The table lists minimum direct gap and ionisation energy for 16 films with (001) faces, calculated with PBE in CP2K. The crystal structures had been relaxed with PBEsol before these calculations.

\begin{tabular}{lrrrr}
\hline
crystal & crystal structure & film & minimum direct gap (eV) & ionisation energy (eV) \\
\hline
LiMgN(001) & Pnma & 7.5 Å & 0.501 & 2.721 \\
LiScTe4(001) & P2\_1/c & 10.4 Å & 0.590 & 4.870 \\
HfTiO4(001) & P-42\_1m & 18.5 Å & 2.353 & 4.940 \\
Si(001) & diamond & 12.2 Å, H-capped & 1.219 & 4.966 \\
ZnO(001) & rock salt & 17.1 Å & 2.243 & 5.094 \\
TiSiO4(001) & P2/c & 4.5 Å & 1.625 & 5.864 \\
SnS2(001) & Fd-3m & 7.8 Å & 1.040 & 6.029 \\
HfSe2(001) & P2\_1/c & 6.5 Å & 1.233 & 6.052 \\
GaInO3(001) & C2/m & 17.7 Å & 0.634 & 6.537 \\
TiO2(001) & Pnma & 13.5 Å & 2.793 & 6.587 \\
Al2O3(001) & C2/m & 21.9 Å & 2.837 & 6.782 \\
ZrGeO4(001) & I4\_1/a & 5.3 Å & 3.793 & 7.377 \\
ZrTiO4(001) & I4\_1/a & 7.8 Å & 3.216 & 7.416 \\
MgTa2O6(001) & P4\_2/mnm & 18.4 Å & 2.786 & 7.524 \\
GeO2(001) & Pbcn & 9.6 Å & 2.310 & 7.660 \\
SiGeO4(001) & C2 & 12.7 Å & 2.863 & 8.143 \\
\hline
\end{tabular}

Of all entries, ZrGeO4(001) reaches the largest minimum direct gap (3.793 eV), while LiMgN(001) has the smallest (0.501 eV). The ionisation energy and the minimum direct gap tend to increase together across the table. Counterexample: GaInO3(001), ionisation energy 6.537 eV, minimum direct gap 0.634 eV, against HfTiO4(001), ionisation energy 4.940 eV, minimum direct gap 2.353 eV. The ionisation energy is higher for GaInO3(001), the minimum direct gap smaller. The 11 crystals that contain oxygen have a mean minimum direct gap of 2.496 eV, the others one of 0.917 eV. Similar ionisation energy does not mean similar minimum direct gap: GaInO3(001) and TiO2(001) have 6.537 eV and 6.587 eV, yet 0.634 eV and 2.793 eV.